### Crystals of three elements: mean nearest-neighbour distance and density

The following table collects the calculated mean nearest-neighbour distance and density of 12 crystals of three elements. The calculations were carried out in CP2K at the rev-vdW-DF2 level. The mean atomic mass given in the table is not a result of the calculations but follows directly from the chemical formula.

| crystal | structure | mean atomic mass (u) | mean nearest-neighbour distance (Å) | density (g/cm³) |
|---|---|---|---|---|
| ZrSiO4 | Pmc2_1 | 30.55 | 1.76 | 2.902 |
| TiSiC2 | P3m1 | 24.99 | 1.94 | 3.530 |
| Nb3SnS8 | Imm2 | 54.49 | 2.50 | 4.444 |
| Ta2SnS6 | C2/m | 74.77 | 2.52 | 6.069 |
| Ni2SiGe | Heusler | 54.53 | 2.53 | 7.273 |
| TaAlSe4 | P-6m2 | 87.30 | 2.60 | 6.428 |
| Re4Te7S | Cm | 139.17 | 2.64 | 9.303 |
| PtSn3Se8 | C2/m | 98.58 | 2.64 | 6.412 |
| RbZn4As3 | P4/mmm | 71.47 | 2.69 | 5.185 |
| Rb2Pd3Se4 | Fddd | 89.56 | 2.74 | 5.495 |
| K4HgP2 | R-3m | 59.85 | 2.92 | 2.808 |
| LaSnPb2 | P4/mmm | 168.00 | 3.50 | 9.116 |

The largest mean nearest-neighbour distance in the table belongs to LaSnPb2, with 3.50 Å, and the smallest to ZrSiO4, with 1.76 Å. Crystals with a larger mean nearest-neighbour distance tend to have a higher mean atomic mass as well. The tendency does not hold for K4HgP2 and Re4Te7S. With a mean nearest-neighbour distance of 2.92 Å, K4HgP2 exceeds Re4Te7S (2.64 Å), but the mean atomic mass of K4HgP2, 59.85 u, is lower than that of Re4Te7S, 139.17 u. Likewise, RbZn4As3 has a larger mean nearest-neighbour distance than TaAlSe4, at 2.69 Å compared with 2.60 Å, but the mean atomic mass of RbZn4As3 (71.47 u) is lower than that of TaAlSe4 (87.30 u).